We calculate the transverse speed of sound, mean nearest-neighbour distance, maximum zone-centre phonon frequency without LO shift and Young's modulus of 12 crystals of space group P3m1 with PET-MAD-S 1.6, using UPET 0.3.1, and collect the results in the table below.

| crystal | transverse speed of sound (km/s) | mean nearest-neighbour distance (Å) | max. phonon at Γ, no LO shift (cm⁻¹) | Young's modulus (GPa) |
|---|---|---|---|---|
| MgSnPbSe3 | 2.068 | 2.907 | 235.04 | 69.1 |
| GaIn2BiP2 | 2.215 | 2.518 | 337.49 | 72.0 |
| Al3In3Sb5P | 2.241 | 2.669 | 357.59 | 62.6 |
| HfTiCN | 3.837 | 2.199 | 727.43 | 351.8 |
| MgCdHgS3 | 1.793 | 2.504 | 357.53 | 42.9 |
| AlIn2SbAs2 | 2.225 | 2.582 | 321.74 | 65.8 |
| GaIn2As2P | 2.430 | 2.513 | 347.09 | 78.5 |
| AlGaSbP | 2.840 | 2.454 | 412.66 | 85.0 |
| AlGa2AsN2 | 3.281 | 2.004 | 693.02 | 148.3 |
| Cd4Hg2Te3Se3 | 1.406 | 2.719 | 186.23 | 34.1 |
| GaBSbP | 3.451 | 2.145 | 673.57 | 147.2 |
| TaVGe | 2.144 | 2.574 | 302.61 | 131.3 |

The Young's modulus ranges from 34.1 GPa for Cd4Hg2Te3Se3 up to 351.8 GPa for HfTiCN. Sort the table by transverse speed of sound, and the Young's modulus mostly increases along with it. The tendency breaks for Al3In3Sb5P and TaVGe. With 2.241 km/s against 2.144 km/s, the transverse speed of sound of Al3In3Sb5P is higher, yet its Young's modulus (62.6 GPa) is lower than that of TaVGe (131.3 GPa).